## A table of calculated ionisation energy, minimum direct gap and surface energy for films that contain indium

Using the unnamed code and PBE, we determined the ionisation energy, minimum direct gap and surface energy of 16 films that contain indium. The table summarizes these results.

| crystal | crystal structure | film | ionisation energy (eV) | minimum direct gap (eV) | surface energy (J/m²) |
|---|---|---|---|---|---|
| GaInSb2(11-20) | R3m | 9.1 Å | 4.6 | 0.8 | 0.356 |
| InSb(110) | zinc blende | 7.0 Å | 4.6 | 0.8 | 0.374 |
| Ga3InSb4(11-20) | R3m | 11.2 Å | 4.5 | 0.5 | 0.380 |
| In3Sb2As(010) | Imm2 | 6.9 Å | 4.8 | 0.7 | 0.390 |
| In6SbAs2P3(10-10) | P31m | 13.0 Å | 4.9 | 0.7 | 0.405 |
| AlInSbAs(11-20) | P3m1 | 15.3 Å | 4.8 | 0.6 | 0.424 |
| InAs(110) | zinc blende | 8.8 Å | 4.9 | 0.8 | 0.440 |
| AlIn2SbP2(100) | Imm2 | 10.5 Å | 4.9 | 0.9 | 0.488 |
| In2AsP(11-20) | R3m | 10.7 Å | 5.0 | 0.8 | 0.503 |
| In5AsP4(11-20) | R3m | 6.4 Å | 5.2 | 0.9 | 0.583 |
| In2CO(11-20) | P3m1 | 3.7 Å | 5.1 | 0.8 | 0.708 |
| In2CS(11-20) | R3m | 9.6 Å | 4.7 | 0.3 | 0.732 |
| Sc2InN3(010) | Immm | 4.6 Å | 4.1 | 1.6 | 0.914 |
| Sc3InN4(110) | P4/mmm | 9.1 Å | 3.9 | 1.1 | 0.997 |
| YGaIn2N4(010) | Cm | 5.4 Å | 4.4 | 0.5 | 1.166 |
| InN(10-10) | wurtzite | 15.5 Å | 5.1 | 0.2 | 1.192 |

The extremes of the surface energy were 1.192 J/m² for InN(10-10) and 0.356 J/m² for GaInSb2(11-20). No clear relation between the ionisation energy and the surface energy was found in this table. A mean surface energy of 1.067 J/m² was found for the 4 crystals that contain nitrogen, and one of 0.482 J/m² for the rest.